**Calculated change in volume per atom and distance to the site's neighbours of point defects in crystals that contain oxygen**

For 12 point defects in crystals that contain oxygen, we collect here the change in volume per atom and distance to the site's neighbours as calculated with SCAN using VASP.

| crystal | crystal structure | defect | change in volume (%) | mean distance to neighbours (Å) |
|---|---|---|---|---|
| CaCO3 | R-3c | 25% Al | 4.1 | 1.69 |
| HfWO5 | Pmma | Ta-doped, cell of 28 atoms | 1.4 | 1.96 |
| Ag3O4 | P2_1/c | 16.7% Au | 1.2 | 1.98 |
| Ir3RuO8 | Cmmm | Sb-doped, cell of 24 atoms | 1.6 | 1.99 |
| TiO2 | I4_1/amd | Hf-doped, −1% biaxial strain in the (001) plane, cell of 30 atoms | 1.7 | 2.03 |
| MgAlGaO4 | R3m | 25% N | 3.6 | 2.04 |
| Mg7ZnO8 | P2/m | 14.3% Li | -1.3 | 2.13 |
| Ba3Hf2SnO9 | P4/mmm | 11.1% N | 1.4 | 2.13 |
| WO3 | P4/nmm | P-doped, cell of 32 atoms | 6.6 | 2.23 |
| MgZn2CdO4 | R3m | 25% P | 10.4 | 2.49 |
| CdO | rock salt | 12.5% As | 8.4 | 2.54 |
| SrTiO3 | cubic perovskite | 25% La | 0.9 | 2.74 |

We find no consistent pattern linking the distance to the site's neighbours to the change in volume per atom in this table. Of all entries, SrTiO3 with 25% La shows the largest distance to the site's neighbours, 2.74 Å, and CaCO3 with 25% Al the smallest, 1.69 Å.